The table below lists the Poisson's ratio, Debye temperature and minimum optical phonon frequency of 14 crystals of space group I4/mmm, all calculated with HSE06 in the unnamed code.

| crystal | Poisson's ratio | elastic Debye temperature (K) | min. optical phonon at Γ (cm⁻¹) |
|---|---|---|---|
| Ti3VC4 | 0.195 | 1012.32 | 256.40 |
| Pt3Re | 0.296 | 363.56 | 115.07 |
| Hf3C2N | 0.180 | 576.04 | 138.43 |
| NbGe2 | 0.175 | 521.05 | 161.27 |
| NbAl5Pt2 | 0.290 | 387.09 | 84.92 |
| TiCo2Si2 | 0.274 | 614.03 | 171.50 |
| NbAl5Ir2 | 0.229 | 485.86 | 116.85 |
| VCo2Si2 | 0.313 | 556.04 | 128.21 |
| InNi3 | 0.355 | 339.33 | 154.58 |
| Nb2Ru | 0.364 | 358.44 | 157.24 |
| WSi2 | 0.157 | 640.90 | 263.77 |
| Al4Co2CuRu | 0.234 | 609.85 | 140.94 |
| Al4Co2RhRu | 0.225 | 630.98 | 185.67 |
| Zr3C2N | 0.190 | 755.33 | 190.01 |

Of the crystals in the table, WSi2 has the highest minimum optical phonon frequency, 263.77 cm⁻¹, and NbAl5Pt2 has the lowest, 84.92 cm⁻¹. Crystals with a higher Debye temperature mostly have a higher minimum optical phonon frequency as well, although this is a tendency rather than a strict rule.

A counterexample is found in NbAl5Ir2 and InNi3: 485.86 K against 339.33 K in Debye temperature, so NbAl5Ir2 has the higher Debye temperature, but 116.85 cm⁻¹ against 154.58 cm⁻¹ in minimum optical phonon frequency, so its minimum optical phonon frequency is lower. A second exception is VCo2Si2 compared with Nb2Ru: the Debye temperature of VCo2Si2 is higher (556.04 K against 358.44 K), yet its minimum optical phonon frequency is lower (128.21 cm⁻¹ against 157.24 cm⁻¹).